For 6 films that contain aluminium, the surface energy, maximum atomic spin moment and work function were calculated with PBE in GPAW. The results follow.

| crystal | crystal structure | film | surface energy (J/m²) | max. spin moment of an atom (μB) | work function (eV) |
|---|---|---|---|---|---|
| MnAlInCu(110) | P4mm | 8.4 Å | 1.0 | 3.3 | 4.40 |
| Mn2Al5(100) | P4/mbm | 13.2 Å | 1.6 | 2.8 | 4.13 |
| AlCoNi(110) | half-Heusler | 7.8 Å | 1.4 | 1.3 | 4.61 |
| AlCo(100) | Pmmn | 9.4 Å | 2.0 | 1.1 | 4.30 |
| LaCeAl2Si2(010) | Imm2 | 8.5 Å | 1.2 | 0.9 | 3.53 |
| Al2CoCu(110) | P4/mmm | 8.2 Å | 1.5 | 0.5 | 4.69 |

No crystal in the table exceeds the work function of Al2CoCu(110), which is 4.69 eV. None falls below that of LaCeAl2Si2(010), which is 3.53 eV. Sorting by work function gives no consistent order in maximum atomic spin moment.